**Table of density, Debye temperature and shear modulus for crystals of two elements**

In the table, 8 crystals of two elements are listed together with their density, Debye temperature and shear modulus, obtained from RPBE calculations performed in GPAW 26.7.0.

\begin{tabular}{lrrr}
\hline
crystal & density (g/cm³) & elastic Debye temperature (K) & shear modulus (GPa) \\
\hline
HfRu (CsCl type) & 13.3 & 339.4 & 93.55 \\
ScN (rock salt) & 4.2 & 869.9 & 151.53 \\
ScRu (CsCl type) & 7.2 & 347.8 & 51.25 \\
SiSn (zinc blende) & 4.3 & 316.0 & 36.74 \\
GeO2 (rutile) & 5.8 & 699.2 & 120.55 \\
InN (rock salt) & 8.1 & 466.3 & 89.98 \\
NiSi2 (fluorite) & 4.6 & 439.3 & 45.85 \\
ScPt (CsCl type) & 10.8 & 247.2 & 41.10 \\
\hline
\end{tabular}

When the crystals are compared in pairs, the one with the higher Debye temperature usually also has the higher shear modulus. A counterexample is NiSi2, whose Debye temperature (439.3 K) is higher than that of HfRu (339.4 K) but whose shear modulus (45.85 GPa) is lower than the value for HfRu (93.55 GPa). The shear moduli range from 36.74 GPa for SiSn to 151.53 GPa for ScN.